### Fermi velocity and density of states near the Fermi level for a set of crystals of two elements

We calculated the Fermi velocity and density of states near the Fermi level of 13 crystals of two elements with LDA. The calculations used SIESTA. The table gives the results. We used structures relaxed with PBEsol. The mean atomic mass comes from the chemical formula, not from the calculations.

<table>
<tr><th>crystal</th><th>structure</th><th>mean Fermi velocity (×10⁵ m/s)</th><th>DOS within 0.2 eV of the Fermi level (states/eV per atom)</th><th>mean atomic mass (u)</th></tr>
<tr><td>CoRu</td><td>Cmcm</td><td>2.58</td><td>1.3</td><td>80.0</td></tr>
<tr><td>TiCu</td><td>WC type</td><td>2.91</td><td>1.1</td><td>55.7</td></tr>
<tr><td>Co3Ir</td><td>Cmmm</td><td>2.97</td><td>1.5</td><td>92.3</td></tr>
<tr><td>FeO</td><td>rock salt</td><td>3.01</td><td>0.7</td><td>35.9</td></tr>
<tr><td>FeCo</td><td>Imma</td><td>3.42</td><td>0.8</td><td>57.4</td></tr>
<tr><td>CrTe</td><td>NiAs type</td><td>3.60</td><td>0.7</td><td>89.8</td></tr>
<tr><td>AgRu</td><td>P4/mmm</td><td>3.71</td><td>1.4</td><td>104.5</td></tr>
<tr><td>Ta3V</td><td>P2/m</td><td>3.77</td><td>1.5</td><td>148.4</td></tr>
<tr><td>WN</td><td>wurtzite</td><td>4.03</td><td>0.7</td><td>98.9</td></tr>
<tr><td>ScGe</td><td>Cmcm</td><td>4.31</td><td>0.5</td><td>58.8</td></tr>
<tr><td>NiB</td><td>Cmcm</td><td>4.52</td><td>0.3</td><td>34.8</td></tr>
<tr><td>Al3Ir</td><td>C2/m</td><td>6.01</td><td>0.3</td><td>68.3</td></tr>
<tr><td>NiSi</td><td>zinc blende</td><td>8.60</td><td>0.5</td><td>43.4</td></tr>
</table>

- NiSi has the highest Fermi velocity, 8.60 ×10⁵ m/s. CoRu has the lowest Fermi velocity, 2.58 ×10⁵ m/s.
- The Fermi velocity largely runs against the density of states near the Fermi level. Crystals with a higher density of states near the Fermi level mostly show a lower Fermi velocity.
- An exception is Ta3V. Its density of states near the Fermi level of 1.5 states/eV per atom is higher than the 0.7 states/eV per atom of FeO. Its Fermi velocity of 3.77 ×10⁵ m/s is higher than the 3.01 ×10⁵ m/s of FeO.